This covers 11 crystals of space group Pmmm that contain bromine. For each one the table gives lattice parameter b and mean nearest-neighbour distance, calculated with LDA in VASP.

```
crystal	b (Å)	mean nearest-neighbour distance (Å)
CsPbIBrCl	5.8137	3.1067
RbPbIBrCl	5.7915	3.0976
KPbIBrCl	5.7798	3.0930
CsPbI2Br	5.7204	3.2235
Cs4BrCl3	5.6967	3.4482
RbPbI2Br	5.6833	3.2093
Rb4BrCl3	5.4369	3.2860
Tl4BrCl3	5.2870	3.2002
K4BrCl3	5.2316	3.1559
Na4BrCl3	5.1623	2.8269
Cu2SeBr2	3.8198	2.3180
```

Cs4BrCl3 has the largest mean nearest-neighbour distance, at 3.4482 Å. Cu2SeBr2 has the smallest, at 2.3180 Å. In this set, lattice parameter b and mean nearest-neighbour distance look unrelated. Look at Na4BrCl3 2.8269 Å, K4BrCl3 3.1559 Å, Rb4BrCl3 3.2860 Å, Cs4BrCl3 3.4482 Å. One element goes down its group, and the mean nearest-neighbour distance goes up every time.